Results on densities of states near the Fermi level for crystals of four elements

Calculations with VASP at the r2SCAN+rVV10 level have now been completed for 7 crystals of four elements, and the table gives their densities of states near the Fermi level. The crystal structures used here had been relaxed beforehand with rev-vdW-DF2. The mean atomic mass is not a calculated result but follows from the formula.

| crystal | structure | DOS within 0.2 eV of the Fermi level (states/eV per atom) | mean atomic mass (u) |
|---|---|---|---|
| CdHgH2F2 | Cmmm | 0.162 | 58.8 |
| TaRuPb2O6 | Pmm2 | 0.212 | 79.2 |
| GeAs2CS5 | P3m1 | 0.442 | 43.9 |
| Hf2Ge2SnC | P3m1 | 0.463 | 105.5 |
| TaWTe3Se | P3m1 | 0.497 | 137.8 |
| TaMoTe3S | P3m1 | 0.572 | 115.3 |
| ReSnTe3Se | P3m1 | 0.614 | 127.8 |

Looking across the table, mean atomic mass and density of states near the Fermi level tend to rise together, although the trend is not strict. Against this trend, CdHgH2F2 has a higher mean atomic mass than GeAs2CS5 (58.8 u and 43.9 u), but its density of states near the Fermi level of 0.162 states/eV per atom is lower than the 0.442 states/eV per atom of GeAs2CS5. At 0.614 states/eV per atom, the density of states near the Fermi level of ReSnTe3Se is the highest in the set, while CdHgH2F2 comes lowest with 0.162 states/eV per atom. The 3 crystals that contain tellurium have a mean density of states near the Fermi level of 0.561 states/eV per atom, and the others one of 0.320 states/eV per atom.